Crystals that contain indium: shear modulus, elastic constant C33 and elastic constant C13

For this table I ran UPET with PET-OMAD-S on 14 crystals that contain indium and took their shear modulus, elastic constant C33 and elastic constant C13 from the output.

| crystal | structure | shear modulus (GPa) | C33 (GPa) | C13 (GPa) |
|---|---|---|---|---|
| Al2GaIn3N6 | P3m1 | 67.46 | 329 | 89 |
| AlInO3 | R3c | 95.01 | 223 | 94 |
| AlGaIn4P6 | P3m1 | 33.27 | 141 | 38 |
| AlIn4AsP4 | R3m | 30.38 | 122 | 37 |
| InAg6Sn | P4/mmm | 20.97 | 120 | 96 |
| YInN2 | P3m1 | 34.51 | 114 | 99 |
| In4SbP3 | R3m | 22.45 | 108 | 33 |
| ZnInPTe | R3m | 25.95 | 106 | 30 |
| GaIn5As6 | P31m | 25.48 | 106 | 30 |
| Ga2In3Sb4N | R3m | 16.74 | 103 | 32 |
| In3Au2Bi | R3m | 11.43 | 80 | 58 |
| InBiS3 | R3c | 16.88 | 74 | 43 |
| InCuTe2 | I-42d | 18.19 | 63 | 41 |
| Cs2InAuI6 | P4/mmm | 11.29 | 43 | 14 |

AlInO3 comes out on top in shear modulus at 95.01 GPa, while Cs2InAuI6 sits at the bottom with 11.29 GPa. Where the shear modulus is higher, the elastic constant C33 is mostly higher as well.

Compare ZnInPTe with InAg6Sn. The shear modulus of ZnInPTe is 25.95 GPa, that of InAg6Sn 20.97 GPa, but the elastic constant C33 of ZnInPTe, 106 GPa, is lower than that of InAg6Sn, 120 GPa. The same happens with YInN2 and AlIn4AsP4. The shear modulus is 34.51 GPa for YInN2 and 30.38 GPa for AlIn4AsP4, so the shear modulus of YInN2 is higher, and still the elastic constant C33 of YInN2 (114 GPa) is lower than that of AlIn4AsP4 (122 GPa). The 4 crystals that contain aluminium have a mean shear modulus of 56.53 GPa. For the others it is 20.39 GPa.